**Computed volume per atom and density for a set of crystals of space group I4_1/amd**

The following table gives calculated values for the volume per atom and density of 11 crystals of space group I4_1/amd. The calculations were carried out in VASP 6.6.1 with PBE. Unlike the other columns, the mean atomic mass does not come from the calculations but from the formula of each crystal.

| crystal | volume per atom (Å³) | density (g/cm³) | mean atomic mass (u) |
|---|---|---|---|
| Pt | 17.12 | 18.92 | 195 |
| Hf | 23.22 | 12.76 | 178 |
| Ho4S | 27.93 | 8.23 | 138 |
| GeSn2 | 25.36 | 6.77 | 103 |
| Ru | 15.50 | 10.83 | 101 |
| TeS2 | 22.43 | 4.73 | 64 |
| Fe | 12.82 | 7.23 | 56 |
| MoS2 | 17.49 | 5.07 | 53 |
| SnO2 | 14.21 | 5.87 | 50 |
| Si2P | 16.28 | 2.96 | 29 |
| Be2P | 11.16 | 2.43 | 16 |

There is a general tendency for the volume per atom to be larger where the mean atomic mass is higher. Not every crystal fits this picture. For Pt the mean atomic mass is 195 u, which is higher than the 103 u of GeSn2, but for GeSn2 the volume per atom is 25.36 Å³, and that of Pt, 17.12 Å³, is smaller. The volume per atom ranges from 11.16 Å³ for Be2P to 27.93 Å³ for Ho4S.

It is worth knowing that volumes from PBE tend to be slightly larger than measured values. As a result, the densities come out slightly too low.